The table below lists the work function, surface energy and density of states near the Fermi level of 14 films with (001) faces, which I calculated with LDA in Quantum ESPRESSO.

\begin{tabular}{lrrrrr}
\hline
crystal & crystal structure & film & work function (eV) & surface energy (J/m²) & DOS within 0.2 eV of the Fermi level (states/eV per atom) \\
\hline
Ta2VC3(001) & Immm & 18.3 Å & 4.4 & 4.0 & 0.5 \\
Ru(001) & fcc & 13.1 Å & 5.3 & 3.6 & 1.3 \\
VNi2(001) & Immm & 14.8 Å & 5.3 & 3.3 & 1.0 \\
Pt(001) & fcc & 9.8 Å & 6.1 & 2.5 & 1.7 \\
NiCu(001) & C2/m & 4.2 Å & 5.0 & 2.4 & 1.4 \\
TiVSi4(001) & P2/c & 8.7 Å & 4.9 & 2.3 & 0.6 \\
HfC(001) & rock salt & 4.6 Å & 3.3 & 2.2 & 0.1 \\
Ni3CuPt2(001) & P2/m & 18.7 Å & 5.8 & 2.0 & 1.7 \\
NbC(001) & rock salt & 13.3 Å & 4.0 & 1.8 & 0.3 \\
YTiO3(001) & Pnma & 5.2 Å & 3.2 & 1.5 & 0.5 \\
Ag3Au(001) & C2/m & 9.8 Å & 5.0 & 1.3 & 0.3 \\
Ni3Sn4(001) & C2/m & 5.0 Å & 4.6 & 1.1 & 0.7 \\
ScSb(001) & rock salt & 11.5 Å & 4.5 & 0.7 & 0.2 \\
Ba2IrO4(001) & I4/mmm & 6.5 Å & 2.4 & 0.6 & 0.5 \\
\hline
\end{tabular}

Crystals that contain carbon (3 of them) average 0.3 states/eV per atom in density of states near the Fermi level, while the remaining ones average 0.9 states/eV per atom. The data show a positive link between work function and density of states near the Fermi level, although some crystals may not follow it. Not every crystal fits. Compared with YTiO3(001), ScSb(001) has a larger work function (4.5 eV versus 3.2 eV) but a lower density of states near the Fermi level (0.2 states/eV per atom versus 0.5 states/eV per atom). A further counterexample is NbC(001) compared with Ba2IrO4(001). The work function of NbC(001) is larger (4.0 eV vs. 2.4 eV), while its density of states near the Fermi level of 0.3 states/eV per atom is lower than the 0.5 states/eV per atom I computed for Ba2IrO4(001).